For 8 crystals of space group R3c, the formation energy, volume per atom and density were calculated with PET-OMAD-S using UPET, and the results are collected in the following table.

| crystal | formation energy (eV/atom) | volume per atom (Å³) | density (g/cm³) |
|---|---|---|---|
| InBiS3 | -0.461 | 24.415 | 5.71 |
| AlBiS3 | -0.692 | 20.960 | 5.26 |
| Ag3SbS3 | -0.127 | 21.283 | 6.04 |
| Zr3CN | -1.204 | 14.537 | 6.85 |
| Li3SbS3 | -0.965 | 19.119 | 2.96 |
| GaBiS3 | -0.433 | 21.859 | 5.70 |
| SiSnS3 | -0.390 | 25.804 | 3.13 |
| AlGaS3 | -0.829 | 17.523 | 3.66 |

In this set, Ag3SbS3 stands at the top in formation energy, with -0.127 eV/atom, and Zr3CN at the bottom, with -1.204 eV/atom. A higher formation energy usually goes together with a larger volume per atom in this table. Not every pair follows this rule. With -0.127 eV/atom against -0.461 eV/atom, Ag3SbS3 has a higher formation energy than InBiS3, but its volume per atom is smaller: 21.283 Å³ compared with 24.415 Å³. The formation energy does not change in one direction along the series AlBiS3 -0.692 eV/atom, GaBiS3 -0.433 eV/atom, InBiS3 -0.461 eV/atom, even though only one element is replaced by the next one down its group.